# Density, lattice parameter c, maximum zone-centre phonon frequency without LO shift and lattice parameter b of crystals of space group C222 that contain tungsten

We calculated the density, lattice parameter c, maximum zone-centre phonon frequency without LO shift and lattice parameter b of 10 crystals of space group C222 that contain tungsten with PET-MAD-S 1.6, using UPET, and collected the results in the table below.

| crystal | density (g/cm³) | c (Å) | max. phonon at Γ, no LO shift (cm⁻¹) | b (Å) |
|---|---|---|---|---|
| W2MoSi6 | 8.8 | 6.599 | 424.80 | 7.919 |
| WMo2Si6 | 7.6 | 6.590 | 417.12 | 7.920 |
| NbW2Si6 | 8.5 | 6.579 | 426.19 | 8.019 |
| NbW2Ge6 | 10.8 | 6.777 | 263.00 | 8.380 |
| NbAl6W2 | 7.4 | 6.825 | 374.15 | 8.395 |
| NbGa6W2 | 10.5 | 6.719 | 260.01 | 8.412 |
| Ti2VWSi8 | 5.8 | 4.638 | 450.11 | 8.509 |
| Ti2WGe6 | 8.6 | 6.687 | 281.82 | 8.520 |
| Ta2WGe6 | 11.6 | 6.740 | 249.33 | 8.538 |
| Nb2WGe6 | 9.4 | 6.762 | 262.79 | 8.548 |

On the whole, the density drops as the maximum zone-centre phonon frequency without LO shift rises, though not in every case. W2MoSi6 and NbAl6W2 go against this. W2MoSi6 has the higher maximum zone-centre phonon frequency without LO shift (424.80 cm⁻¹ against 374.15 cm⁻¹), yet its density is higher (8.8 g/cm³ against 7.4 g/cm³).